Summary of formation energy and bulk modulus in crystals that contain arsenic

Using the unnamed code with PBE, we computed formation energy and bulk modulus for 11 crystals that contain arsenic. The values follow. Some of these crystals exist only on paper, and calculations of this kind do not show which can be made.

| crystal | formation energy (eV/atom) | bulk modulus (GPa) |
|---|---|---|
| CsRb4Ca2As3 (I4/mmm) | -0.54 | 18.1 |
| AlGa2InSb2As2 (Cm) | -0.22 | 49.6 |
| Al2GaSb2As (Imm2) | -0.23 | 52.1 |
| In2AsP (I-42d) | -0.24 | 53.6 |
| Ga4SbAs2P (Pmm2) | -0.29 | 55.3 |
| AlGaInAs3 (P3m1) | -0.34 | 57.1 |
| Al2Ga2SbAs3 (Fmm2) | -0.34 | 58.9 |
| Al2Ga2AsP3 (Fmm2) | -0.50 | 75.7 |
| Ca2Be4AsP3 (Cm) | -0.72 | 78.7 |
| TaNb3As2P2 (Cm) | -0.84 | 176.9 |
| Ta2AsP (Imm2) | -0.74 | 189.3 |

A higher formation energy mostly goes with a lower bulk modulus. Compared with CsRb4Ca2As3, Ga4SbAs2P has a higher formation energy (-0.29 eV/atom, -0.54 eV/atom) and still a higher bulk modulus (55.3 GPa, 18.1 GPa). The formation energy spans from -0.84 eV/atom for TaNb3As2P2 to -0.22 eV/atom for AlGa2InSb2As2.